Calculated band gap and electron affinity of films that contain gallium

Listed below are 6 films that contain gallium with their band gap and electron affinity, as obtained from LDA calculations in GPAW with local orbitals.

| crystal | crystal structure | film | band gap (eV) | electron affinity (eV) |
|---|---|---|---|---|
| RbGaHF3(100) | – | 7 Å, H at the surface | 5.763 | 1.5 |
| RbGaBrF3(100) | – | 7 Å, Br at the surface | 4.121 | 3.1 |
| RbGaClF3(100) | – | 7 Å, Cl at the surface | 4.879 | 3.2 |
| RbGaF4(100) | – | 7 Å, F at the surface | 5.205 | 3.5 |
| GaInSb2(100) | Pmn2_1 | 4.4 Å | 1.302 | 3.8 |
| GaAl3As4(010) | Cm | 9.9 Å | 1.442 | 4.0 |

A larger band gap mostly goes with a smaller electron affinity in this set. Against the trend, RbGaF4(100), although its band gap (5.205 eV) is larger than that of RbGaBrF3(100) (4.121 eV), has an electron affinity of 3.5 eV, which is larger than the 3.1 eV of RbGaBrF3(100). Across the table, the electron affinity ranges from 1.5 eV for RbGaHF3(100) to 4.0 eV for GaAl3As4(010).